### Band gaps computed for a set of crystals that contain iodine

Computed values of the band gaps are given for 9 crystals that contain iodine. We used HSE06@PBE within GPAW 26.7.0. The geometries come from an earlier relaxation with r2SCAN. The mean atomic mass follows from the composition. It is not an output of the calculations.

```
crystal      structure  band gap (eV)  mean atomic mass (u)
Li2IBr          P4/mmm          5.400                 55.17
Cs2TeI3Cl3        Fmm2          2.282                 97.83
Rb2SiI5Br         I4mm          0.989                101.49
RbK3Sn2I12          P1          1.558                109.05
CsRbSnI5Cl        Imm2          1.087                111.89
Cs2AgBiI5Br       I4mm          1.521                129.71
Hg2ICl            I4mm          2.705                140.88
CsAuI3          I4/mmm          1.140                142.12
CsPbI3            Cmcm          2.988                144.16
```

No systematic dependence of the mean atomic mass on the band gap appears in these data.